### Films that contain bismuth compared by work function and density of states near the Fermi level

For 6 films that contain bismuth, the following table gives the work function and density of states near the Fermi level. All values were calculated with PBEsol, using GPAW.

```
crystal        crystal structure                     film  work function (eV)  DOS within 0.2 eV of the Fermi level (states/eV per atom)
MgBi(11-20)                    –   9 Å, Mg at the surface                 3.7                                                       0.35
SnPb2Bi3(010)                  –  13 Å, Sn at the surface                 3.9                                                       0.53
Ni3Bi4(001)                 C2/m                    5.4 Å                 4.0                                                       0.54
InBi(10-10)            NiAs type                   14.4 Å                 4.3                                                       0.56
PbBi2(001)                     –   7 Å, Bi at the surface                 4.5                                                       0.65
PdBi(11-20)            NiAs type                    6.4 Å                 4.5                                                       0.75
```

There is a tendency for work function and density of states near the Fermi level to go together: a larger work function generally comes with a higher density of states near the Fermi level.